Calculated effective hole mass, effective electron mass and volume per atom for crystals of three elements

The table below lists the effective hole mass, effective electron mass and volume per atom of 8 crystals of three elements, all calculated with vdW-DF-C09 in SIESTA.

```
crystal,structure,hole mass (mₑ),electron mass (mₑ),volume per atom (Å³)
Cd4HgTe5,Cm,0.1,0.04,33.903
HfI2F2,Cmmm,0.7,1.10,30.651
Al4SbAs3,Amm2,0.2,0.15,24.809
Ga7As3P4,R3m,0.2,0.07,21.802
GeSnN2,Ima2,0.5,0.25,14.198
LiScO2,P6_3/mmc,1.1,0.56,12.494
YGaO3,cubic perovskite,0.8,0.48,11.068
SnSiO4,Pmn2_1,1.9,0.28,10.128
```

The largest volume per atom belongs to Cd4HgTe5 (33.903 Å³). The smallest volume per atom belongs to SnSiO4 (10.128 Å³). The effective hole mass and the volume per atom mostly move in opposite directions here. Not every pair fits. HfI2F2 has an effective hole mass of 0.7 mₑ and Ga7As3P4 one of 0.2 mₑ, so the effective hole mass of HfI2F2 is larger, but the volume per atom of HfI2F2 is larger: 30.651 Å³, compared with 21.802 Å³ for Ga7As3P4. If we split the table, the 3 crystals that contain oxygen come to a mean volume per atom of 11.230 Å³, compared with 25.073 Å³ for the others.